# Band gap on the k-point mesh, volume per atom and formation energy of crystals that contain oxygen

The table lists the band gap on the k-point mesh, volume per atom and formation energy of 14 crystals that contain oxygen, calculated with PBE+U in VASP. Gaps under 0.1 eV are given as zero.

| crystal | structure | gap on the k-point mesh (eV) | volume per atom (Å³) | formation energy (eV/atom) |
|---|---|---|---|---|
| BaSrGd4O8 | Pmc2_1 | 3.37 | 16.07 | −3.617 |
| KSr2V3O10 | P4/mmm | 0.30 | 13.20 | −2.665 |
| LiVPO5 | Aem2 | 2.28 | 11.44 | −2.641 |
| Ba2ScMn3O7 | Pmmm | 0.00 | 14.03 | −2.588 |
| CaVSnO5 | C2/c | 1.39 | 13.76 | −2.499 |
| Sr2FeBiO6 | I4/mmm | 0.32 | 13.87 | −2.232 |
| CaMn4Cr3O12 | Im-3 | 0.00 | 10.54 | −2.106 |
| MnZn3InO6 | Cm | 0.47 | 12.39 | −1.874 |
| Rb2Li3CoO4 | Ibam | 1.53 | 14.07 | −1.791 |
| NaMn4AgO8 | Pc | 0.58 | 12.94 | −1.775 |
| Li3Co4SbO8 | C2/m | 1.71 | 9.85 | −1.747 |
| Li8Co2Cu3O10 | Cm | 0.61 | 10.17 | −1.660 |
| Mn3Tl2O7 | P-1 | 1.02 | 15.13 | −1.646 |
| FeBi2O4 | P4/ncc | 2.07 | 16.44 | −1.600 |

Separating the 5 crystals that contain manganese from the rest gives mean band gap on the k-point mesh values of 0.41 eV and 1.51 eV, respectively. The volume per atom does not follow the band gap on the k-point mesh in any clear way here.